Let's start with the table. It has 9 crystals of space group I-4m2, and the basal-plane phonon-limited resistivity at 300 K and lattice parameter a for each come from calculations with r2SCAN in the unnamed code.

```
crystal,basal-plane phonon-limited resistivity at 300 K (μΩ cm),a (Å)
Zr4CN2,54,4.6144
BaMgGa3,29,4.5394
SrCuPdGe2,28,4.3438
BaMgIn3,24,4.8389
BaMgAl3,19,4.6259
SrCuAgGe2,16,4.3679
SrZnCuGe2,14,4.2609
InAu2Pd,11,4.1465
InAgAu2,9,4.1131
```

A crystal with a higher basal-plane phonon-limited resistivity at 300 K here usually also has a larger lattice parameter a, though it isn't a strict rule. Against the trend, Zr4CN2 has a higher basal-plane phonon-limited resistivity at 300 K than BaMgIn3, 54 μΩ cm against 24 μΩ cm, and a lattice parameter a that is smaller, 4.6144 Å against 4.8389 Å. Take the 3 crystals that contain indium. Their mean basal-plane phonon-limited resistivity at 300 K is 15 μΩ cm. For the remaining crystals it's 27 μΩ cm. Among these crystals, Zr4CN2 has the highest basal-plane phonon-limited resistivity at 300 K, 54 μΩ cm, while InAgAu2 has the lowest, 9 μΩ cm.